This table collects calculated maximum atomic spin moments for 8 crystals that contain lead, obtained with PBE in CP2K. The calculations used crystal structures that had been relaxed beforehand with PBEsol. The mean atomic mass in the table is not a calculated result but follows directly from the formula.

```
crystal,max. spin moment of an atom (μB),mean atomic mass (u)
Fe2SnPbO6 (R3),3.93,53.36
MnPb4Te3S2 (C2/m),4.66,133.07
ZrRuPb2O6 (I4mm),1.59,70.27
VPb3 (Pm-3n),3.53,168.14
NbMnPb (P-62m),3.52,118.35
Ir2Pb2O5 (P4/mmm),0.68,97.65
Sr2MnPbO6 (P-3m1),2.82,53.34
FePb2TeO6 (Fm-3m),3.88,69.38
```

MnPb4Te3S2 has the largest maximum atomic spin moment in the table, 4.66 μB, and Ir2Pb2O5 has the smallest, 0.68 μB. For these crystals, knowing the mean atomic mass says little about the maximum atomic spin moment. With a mean atomic mass of 70.27 u, ZrRuPb2O6 is very close to FePb2TeO6 (69.38 u), but its maximum atomic spin moment of 1.59 μB differs clearly from the 3.88 μB of FePb2TeO6. Grouping the crystals shows that the 5 which contain oxygen reach a mean maximum atomic spin moment of 2.58 μB, against 3.90 μB for the others.